### Results for films with (110) faces: density of states near the Fermi level and net spin moment per atom

Using SIESTA and LDA, we obtained the density of states near the Fermi level and net spin moment per atom of 10 films with (110) faces, listed in the table that follows. The crystal structures had been relaxed with PBEsol before these calculations.

```
crystal        crystal structure                    film  DOS within 0.2 eV of the Fermi level (states/eV per atom)  net moment per atom (μB)
Ti3CuAu2(110)                  –  7 Å, Cu at the surface                                                      1.378                      0.29
Ti3Au2Pt(110)                  –  7 Å, Pt at the surface                                                      1.336                      0.11
Al2CoCu(110)              P4/mmm                   4.0 Å                                                      0.818                      0.08
Ti3Au2Pd(110)                  –  7 Å, Pd at the surface                                                      1.372                      0.20
Ni(110)                      fcc                   3.7 Å                                                      2.084                      0.73
FeCo(110)              CsCl type                   7.9 Å                                                      0.759                      2.20
Fe2Ni(110)                  Cmme                   4.6 Å                                                      1.300                      1.91
VPtSi(110)          half-Heusler                   8.1 Å                                                      0.946                      0.24
FeCoNi2(110)                Pmmm                   8.0 Å                                                      0.970                      1.40
Al2CoAg(110)              P4/mmm                   6.0 Å                                                      0.778                      0.04
```

The density of states near the Fermi level ranges from 0.759 states/eV per atom for FeCo(110) to 2.084 states/eV per atom for Ni(110). In this table, the density of states near the Fermi level shows no clear dependence on the net spin moment per atom. Splitting the table, we find a mean density of states near the Fermi level of 0.831 states/eV per atom for the 4 crystals that contain cobalt and of 1.403 states/eV per atom for all others.